Calculated distance to the site's neighbours and change in volume per atom are given here for 10 point defects in crystals that contain cobalt. The method is PET-OMat-S, and the program is UPET 0.3.1.

\begin{tabular}{lrrrr}
\hline
crystal & crystal structure & defect & mean distance to neighbours (Å) & change in volume (\%) \\
\hline
Co2Rh & P3m1 & 8.33\% Ni & 2.61 & -1.069 \\
Co4SiGe & Pmc2\_1 & 12.5\% Fe & 2.56 & 0.612 \\
TaCo6Mo & P-6m2 & Ni-doped, cell of 24 atoms & 2.55 & 0.153 \\
CoNi3Si8 & Pm-3m & Al-doped, cell of 24 atoms & 2.52 & 4.268 \\
Co3Rh & P-6m2 & 11.1\% Pd & 2.61 & 0.313 \\
NaCoO2 & P6\_3/mmc & Zn-doped, cell of 32 atoms & 2.07 & 2.145 \\
TiAlCoNi & P4mm & 12.5\% W & 2.74 & -1.349 \\
Co3Ni3Sb2 & P4mm & 8.33\% Cu & 2.64 & 0.431 \\
AlCoCuRu & I-4m2 & Fe-doped, cell of 32 atoms & 2.60 & -0.321 \\
CoNi3Si4 & R3 & 12.5\% Al & 2.59 & 0.727 \\
\hline
\end{tabular}

The change in volume per atom is largest for Al-doped CoNi3Si8 (4.268 %). It is smallest for TiAlCoNi with 12.5% W (-1.349 %). The table shows a tendency. As the distance to the site's neighbours grows, the change in volume per atom mostly falls. The tendency fails for Co3Ni3Sb2 with 8.33% Cu and Fe-doped AlCoCuRu. The distance to the site's neighbours is 2.64 Å for Co3Ni3Sb2 with 8.33% Cu and 2.60 Å for Fe-doped AlCoCuRu. The change in volume per atom is 0.431 % for Co3Ni3Sb2 with 8.33% Cu and -0.321 % for Fe-doped AlCoCuRu, so that of Co3Ni3Sb2 with 8.33% Cu is larger. In the table, 3 crystals contain silicon. Their mean change in volume per atom is 1.869 %, against 0.043 % for the rest.